**Computed formation energy, mean nearest-neighbour distance and density of crystals of space group R-3m that contain carbon**

We calculate the formation energy, mean nearest-neighbour distance and density of 10 crystals of space group R-3m that contain carbon with PBEsol, using the unnamed code, and collect the results below. The mean atomic mass does not come from the calculations. It follows directly from the formula.

| crystal | formation energy (eV/atom) | mean nearest-neighbour distance (Å) | mean atomic mass (u) | density (g/cm³) |
|---|---|---|---|---|
| Hf2BC | -0.727 | 2.326 | 94.95 | 12.205 |
| Zr3C2 | -0.801 | 2.270 | 59.54 | 6.478 |
| Hf4WC5 | -0.807 | 2.260 | 95.79 | 13.537 |
| ZrNbC2 | -0.811 | 2.259 | 52.04 | 7.328 |
| HfNb4C5 | -0.720 | 2.231 | 61.02 | 9.019 |
| Ta5W3C8 | -0.362 | 2.196 | 97.02 | 15.108 |
| Ta8C5 | -0.627 | 2.170 | 115.97 | 14.950 |
| TiWC2 | -0.525 | 2.152 | 63.93 | 10.607 |
| Hf2V4C5 | -0.585 | 2.041 | 56.44 | 8.364 |
| CdHgC2N4 | 0.277 | 1.522 | 49.13 | 6.074 |

In general, where the mean nearest-neighbour distance is larger, the formation energy is lower. The trend fails for Hf2BC against ZrNbC2: Hf2BC leads in mean nearest-neighbour distance (2.326 Å against 2.259 Å), but its formation energy is higher (-0.727 eV/atom against -0.811 eV/atom). The mean nearest-neighbour distance ranges from 1.522 Å for CdHgC2N4 up to 2.326 Å for Hf2BC.